Density of states at the Fermi level and formation energy of 8 crystals that contain sulfur, from PBEsol calculations in GPAW. The mean atomic mass is not a calculated result. It follows from the formula. Some of these crystals exist only on paper, and calculations of this kind cannot tell whether they can be made.

| crystal | structure | DOS at the Fermi level (states/eV per atom) | formation energy (eV/atom) | mean atomic mass (u) |
|---|---|---|---|---|
| NaS | zinc blende | 3.65 | −0.0319 | 27.5 |
| MgTi2Se2S2 | C2/m | 0.62 | −1.3383 | 48.9 |
| Ti2FeSe2S2 | C2/m | 0.52 | −1.1157 | 53.4 |
| In2TeS | R-3m | 0.50 | −0.3407 | 97.3 |
| Ga2TeS | R-3m | 0.42 | −0.3144 | 74.8 |
| Ti2NiSe2S2 | C2/m | 0.33 | −1.1331 | 53.8 |
| Cd4Te2SeS | P2/m | 0.27 | −0.3507 | 102.0 |
| Cd4SeS3 | R-3m | 0.09 | −0.5286 | 78.1 |

Density of states at the Fermi level ranges from 0.09 states/eV per atom for Cd4SeS3 to 3.65 states/eV per atom for NaS. On the whole, the higher the mean atomic mass, the lower the density of states at the Fermi level. An exception is In2TeS: its mean atomic mass is higher than that of Ti2NiSe2S2 (97.3 u against 53.8 u), yet its density of states at the Fermi level is higher (0.50 states/eV per atom against 0.33 states/eV per atom). 5 crystals contain selenium. Their mean density of states at the Fermi level is 0.37 states/eV per atom, that of the others 1.52 states/eV per atom.